### Computed mean nearest-neighbour distance and minimum direct gap for crystals of three elements

For 19 crystals of three elements, we calculated the mean nearest-neighbour distance and minimum direct gap with r2SCAN+rVV10, using VASP. The results are collected in the table below.

| crystal | mean nearest-neighbour distance (Å) | minimum direct gap (eV) |
|---|---|---|
| Al2PN (P3m1) | 2.037 | 0.18 |
| ZnCdO2 (P-4m2) | 2.032 | 0.30 |
| Ga3SbAs2 (I-4m2) | 2.494 | 0.47 |
| ZrGeTe4 (Cmc2_1) | 2.738 | 0.55 |
| In4AsP3 (Amm2) | 2.558 | 0.77 |
| HfSeS (Pm) | 2.578 | 0.87 |
| Al2SbP (P-4m2) | 2.472 | 0.89 |
| W4Te7Se (Cm) | 2.679 | 0.98 |
| BePbS2 (P3m1) | 2.307 | 1.13 |
| ZnCd2Te3 (I-4m2) | 2.739 | 1.28 |
| LuGaO3 (P6_3/mmc) | 2.100 | 1.52 |
| MgPbS2 (P3m1) | 2.535 | 1.77 |
| SiSeS (P3m1) | 2.372 | 1.78 |
| BiSI (Pnma) | 2.806 | 2.09 |
| PbIF (P4/nmm) | 2.819 | 2.12 |
| MgZnO2 (R3m) | 1.962 | 2.17 |
| GaBN2 (P-62m) | 1.559 | 2.84 |
| AlBN2 (Pmma) | 1.535 | 3.11 |
| BiClO (P4/nmm) | 2.564 | 3.38 |

Knowing the mean nearest-neighbour distance of a crystal in this set says little about its minimum direct gap.